## Calculated elastic constant C13, shear modulus and band gap of crystals that contain scandium

For 11 crystals that contain scandium, elastic constant C13, shear modulus and band gap were computed with the unnamed code at the PBEsol level and are collected below.

| crystal | C13 (GPa) | shear modulus (GPa) | band gap (eV) |
|---|---|---|---|
| KScNb2O6 (P4/mmm) | 92.65 | 45.1 | 0.0 |
| Sc2Zn4FeGe2 (I4/mmm) | 72.38 | 49.7 | 0.0 |
| Sc2AsO (R-3m) | 89.87 | 67.3 | 0.0 |
| Y3Sc2InP6 (P3m1) | 64.75 | 50.3 | 0.0 |
| ScHfAl (P4/nmm) | 46.92 | 23.0 | 0.0 |
| ScIrSb (P-62m) | 108.34 | 55.1 | 0.0 |
| ScInS2 (P6_3/mmc) | 30.50 | 33.2 | 0.3 |
| ScIn5N6 (P3m1) | 94.87 | 52.2 | 0.3 |
| LaScFeBiO6 (R3) | 71.01 | 57.6 | 0.8 |
| Ba3Sc2O6 (I4/mmm) | 63.15 | 47.9 | 2.1 |
| ScGaAs2O8 (P-4) | 13.65 | 10.4 | 4.1 |

Across the set, shear modulus spans 10.4 GPa (ScGaAs2O8) to 67.3 GPa (Sc2AsO). In general, shear modulus and elastic constant C13 rise together in this set.

This does not hold for Y3Sc2InP6 and KScNb2O6: Y3Sc2InP6 has the higher shear modulus (50.3 GPa against 45.1 GPa), but its elastic constant C13 is lower (64.75 GPa against 92.65 GPa). An additional deviation involves Sc2AsO and ScIrSb. Despite a higher shear modulus of 67.3 GPa against 55.1 GPa for ScIrSb, Sc2AsO has an elastic constant C13 of 89.87 GPa, which is lower than the value of 108.34 GPa for ScIrSb.